Density of states near the Fermi level and work function calculated for single layers that contain tellurium

For 9 single layers that contain tellurium we have calculated the density of states near the Fermi level and work function with PBEsol, using VASP 6.6.1, and the results are collected in the following table. The crystal structures had been relaxed beforehand with another method, PBE.

| crystal | DOS within 0.2 eV of the Fermi level (states/eV per atom) | work function (eV) |
|---|---|---|
| WTe2 | 0.160 | 4.5 |
| In4GeSnTe8 | 0.265 | 5.1 |
| HfTiTe2Se2 | 0.271 | 5.0 |
| ReMoTe4 | 0.365 | 4.5 |
| MnPTe3 | 0.455 | 4.6 |
| Ta2V2Te4Se3S | 0.518 | 5.1 |
| NbTe2 | 0.632 | 5.1 |
| TaNb2Te6 | 0.674 | 4.7 |
| Ta4TeSe | 0.728 | 3.9 |

If one sorts the table by work function, the density of states near the Fermi level shows no clear pattern along the list.